Effective electron mass, band gap, formation energy and density of crystals of 5 elements

This table collects calculated effective electron mass, band gap, formation energy and density for 7 crystals of 5 elements, obtained with r2SCAN in VASP 6.6.1.

| crystal | electron mass (mₑ) | band gap (eV) | formation energy (eV/atom) | density (g/cm³) |
|---|---|---|---|---|
| Al3GaIn2Sb5As (Cm) | 0.1 | 0.6 | -0.273 | 4.90 |
| Ba2Ca2BiSbS (I4mm) | 0.2 | 0.9 | -1.592 | 4.72 |
| KSrCO3F (P-6m2) | 0.6 | 4.7 | -2.624 | 3.03 |
| K3NaTeSeO8 (P3m1) | 0.7 | 3.6 | -1.556 | 3.40 |
| AlB3AsPN2 (Cm) | 0.9 | 0.5 | -0.240 | 2.72 |
| Ti4PdPt3SiSn3 (R3m) | 1.4 | 0.9 | -0.880 | 9.23 |
| BaSrH3NO6 (P-6) | 3.0 | 3.2 | -1.692 | 3.85 |

The formation energy ranges from -2.624 eV/atom for KSrCO3F to -0.240 eV/atom for AlB3AsPN2. As a tendency, the formation energy and the band gap move in opposite directions. Compared with Ba2Ca2BiSbS, K3NaTeSeO8 goes against the tendency. Its formation energy is higher (-1.556 eV/atom against -1.592 eV/atom), but its band gap is larger (3.6 eV against 0.9 eV). Calculations of this kind do not show whether all of these crystals can be made. Some of them exist only on paper.